**Point defects in crystals that contain gallium: gap between filled and empty levels and defect formation energy from calculation**

Using VASP 6.6.1 at the LDA level, the gap between filled and empty levels and defect formation energy were worked out for 6 point defects in crystals that contain gallium, as the table shows.

```
crystal,crystal structure,defect,gap between filled and empty levels (eV),defect formation energy (eV)
Al3GaO6,R3,"Al vacancy (site 3 of 3), cell of 39 atoms",0.00,12.96
GaP,R-3m,"P interstitial, cell of 29 atoms",0.00,3.45
GaAlAs2,P-4m2,"Ga-on-As antisite, cell of 32 atoms",0.00,2.55
GaIn3N4,P6_3mc,"In-on-Ga antisite, cell of 32 atoms",0.18,1.43
AlGa2InO6,R3,"In-on-Ga antisite (site 2 of 2), cell of 40 atoms",2.88,1.22
Ga2SbAs,P-4m2,"Sb-on-As antisite (site 1 of 2), cell of 24 atoms",0.19,0.39
```

Crystals with a larger gap between filled and empty levels mostly had a lower defect formation energy. The tendency did not hold for the In-on-Ga antisite in AlGa2InO6 and the Sb-on-As antisite in Ga2SbAs. Although the In-on-Ga antisite in AlGa2InO6 had the larger gap between filled and empty levels, 2.88 eV against 0.19 eV, its defect formation energy was higher (1.22 eV against 0.39 eV). Each defect carried no charge, and its energy was counted relative to the pure elements with which atoms were exchanged.